## Results for ionisation energy, mean nearest-neighbour distance and minimum direct gap of films with (010) faces

Below, 12 films with (010) faces are listed together with their ionisation energy, mean nearest-neighbour distance and minimum direct gap, which were obtained from PBEsol calculations in the unnamed code.

| crystal | crystal structure | film | ionisation energy (eV) | mean nearest-neighbour distance (Å) | minimum direct gap (eV) |
|---|---|---|---|---|---|
| K2BiSbTe4(010) | C2/m | 11.2 Å | 4.4 | 3.10 | 0.9 |
| Pb3SeS2(010) | Immm | 12.0 Å | 4.4 | 2.78 | 1.0 |
| PdPtTe4(010) | P2_1/c | 6.8 Å | 4.9 | 2.67 | 0.4 |
| ZnHg3Te2Se2(010) | Cm | 10.9 Å | 5.1 | 2.57 | 0.6 |
| Al3InAs4(010) | Cm | 10.2 Å | 5.3 | 2.46 | 1.6 |
| Ga2In2BiP3(010) | Cm | 10.2 Å | 4.7 | 2.45 | 0.8 |
| Ga5InP6(010) | Cm | 17.5 Å | 5.3 | 2.36 | 1.4 |
| ZnBe2CdTe3Se(010) | Cm | 4.1 Å | 5.6 | 2.33 | 2.6 |
| Ba2ZnAsN(010) | P2_1/m | 8.3 Å | 2.9 | 2.23 | 0.8 |
| Ba2LaTaO6(010) | C2/m | 12.1 Å | 5.0 | 2.14 | 2.6 |
| LaTaO4(010) | P2/c | 17.0 Å | 6.8 | 1.99 | 3.9 |
| VTlO3(010) | Pbcm | 16.4 Å | 6.9 | 1.89 | 2.7 |

The mean nearest-neighbour distance ranges from 1.89 Å for VTlO3(010) to 3.10 Å for K2BiSbTe4(010). Crystals with a larger mean nearest-neighbour distance tend to have a smaller minimum direct gap. One exception is given by Al3InAs4(010), whose mean nearest-neighbour distance (2.46 Å) is larger than that of Ba2ZnAsN(010) (2.23 Å) while its minimum direct gap (1.6 eV) is larger than that of Ba2ZnAsN(010) (0.8 eV). K2BiSbTe4(010) and ZnHg3Te2Se2(010) also depart from the tendency. Although a larger mean nearest-neighbour distance is obtained for K2BiSbTe4(010) (3.10 Å, compared with 2.57 Å for ZnHg3Te2Se2(010)), its minimum direct gap of 0.9 eV is larger than the 0.6 eV found for ZnHg3Te2Se2(010).